Volume per atom and density in a set of crystals that contain rhenium

This entry holds the volume per atom and density of 17 crystals that contain rhenium, as calculated with rev-vdW-DF2 in VASP 6.6.1. The mean atomic mass is not a calculated result. It follows directly from the formula.

| crystal | structure | volume per atom (Å³) | density (g/cm³) | mean atomic mass (u) |
|---|---|---|---|---|
| ReSnTe2Se2 | Pm | 25.543 | 7.8 | 119.7 |
| Re4Te7S | P3m1 | 24.557 | 9.4 | 139.2 |
| ReMo3Te4Se4 | Pm | 22.745 | 7.9 | 108.4 |
| ReMoTe2Se2 | P3m1 | 22.528 | 8.5 | 115.9 |
| NbReTe2S2 | P-6m2 | 21.996 | 7.5 | 99.7 |
| ReMoTe2S2 | P-6m2 | 21.609 | 7.7 | 100.2 |
| ReMo3Te4S4 | Pm | 21.225 | 7.3 | 92.7 |
| TiReSe4 | P-6m2 | 21.068 | 7.2 | 91.7 |
| ReTeS | P-3m1 | 20.762 | 9.2 | 115.3 |
| ReWSe4 | P-6m2 | 20.420 | 9.3 | 114.3 |
| Re4TeSe4S3 | Pm | 20.246 | 8.8 | 107.0 |
| ReSeS | P6_3mc | 18.514 | 8.9 | 99.1 |
| Nb2ReWS8 | Pmm2 | 18.334 | 6.1 | 67.7 |
| CuReSe2S2 | P3m1 | 18.102 | 7.2 | 78.6 |
| PtReS4 | C2/m | 18.089 | 7.8 | 84.9 |
| TaReMo2S8 | Pmm2 | 17.833 | 6.3 | 68.0 |
| HfRe2 | P6_3/mmc | 17.082 | 17.9 | 183.6 |

On the whole, the mean atomic mass rises with the density: where the density is higher, the mean atomic mass is mostly higher too. For ReSeS and ReSnTe2Se2 the order is different: ReSeS has the higher density (8.9 g/cm³ versus 7.8 g/cm³), while its mean atomic mass (99.1 u) is lower than that of ReSnTe2Se2 (119.7 u).

Although ReSnTe2Se2 has heavier atoms than ReSeS, its density is lower. This comes entirely from the volume per atom, which is 25.543 Å³ for ReSnTe2Se2 and 18.514 Å³ for ReSeS. Density is mean atomic mass divided by that volume, so the extra room more than offsets the extra mass. HfRe2 has the highest density here, at 17.9 g/cm³, and Nb2ReWS8 the lowest, at 6.1 g/cm³.